### Computed mean nearest-neighbour distance, band gap, density and effective hole mass of selected crystals that contain titanium

Listed here are the mean nearest-neighbour distance, band gap, density and effective hole mass of 6 crystals that contain titanium, as obtained from RPBE calculations run in VASP.

| crystal | structure | mean nearest-neighbour distance (Å) | band gap (eV) | density (g/cm³) | hole mass (mₑ) |
|---|---|---|---|---|---|
| ZrHfTiGeO8 | I-4 | 1.90 | 3.14 | 6.47 | 2.30 |
| Zr2HfTiO8 | Immm | 2.05 | 2.48 | 5.87 | 2.20 |
| BaTiAl2O6 | I-42m | 1.98 | 1.48 | 4.90 | 1.37 |
| HfTiGe2O8 | Immm | 1.96 | 1.41 | 6.27 | 1.89 |
| SrTiAl2O6 | I-42m | 1.99 | 1.34 | 4.51 | 1.11 |
| CaTiAl2O6 | I-42m | 1.96 | 1.32 | 3.92 | 1.08 |

No crystal in the table exceeds the band gap of ZrHfTiGeO8, which is 3.14 eV, and none falls below that of CaTiAl2O6, which is 1.32 eV. As a rule, the band gap is larger where the effective hole mass is larger, though the rule is not strict. One exception is HfTiGe2O8. Its effective hole mass is larger than that of BaTiAl2O6 (1.89 mₑ against 1.37 mₑ), and still its band gap, at 1.41 eV, is smaller than that of BaTiAl2O6, at 1.48 eV. The 3 crystals that contain aluminium have a mean band gap of 1.38 eV. For the others, the mean is 2.34 eV. The series CaTiAl2O6 1.32 eV, SrTiAl2O6 1.34 eV, BaTiAl2O6 1.48 eV replaces one element by the next heavier member of its group each time. The band gap grows with every replacement.